# On the minimum direct gap, formation energy and density of crystals of space group R-3m

For 7 crystals of space group R-3m, the minimum direct gap, formation energy and density were calculated with PBEsol using the unnamed plane-wave code, and the results are gathered in the following table. The mean atomic mass requires no calculation, since it is fixed by the chemical formula alone.

```
crystal     mean atomic mass (u)  minimum direct gap (eV)  formation energy (eV/atom)  density (g/cm³)
KYF4                          34                    7.241                      -3.715              3.6
LaOF                          58                    4.215                      -3.887              6.2
Cs3RbI2Br2                   112                    3.807                      -1.786              3.8
Mg3ZnGe2O8                    29                    2.347                      -2.194              4.8
InBN2                         38                    0.699                       0.752              7.2
ZnPb6Te7                     157                    0.456                      -0.322              8.2
CsTe2O6                       54                    0.446                      -1.252              5.6
```

Within this set, InBN2 has the highest formation energy, at 0.752 eV/atom, whereas LaOF has the lowest formation energy, at -3.887 eV/atom. As a rough tendency, rather than a strict rule, the formation energy is lower for those crystals whose minimum direct gap is larger. An exception can be seen in InBN2 compared with CsTe2O6, since InBN2 has a larger minimum direct gap (0.699 eV as opposed to 0.446 eV) but a higher formation energy (0.752 eV/atom as opposed to -1.252 eV/atom).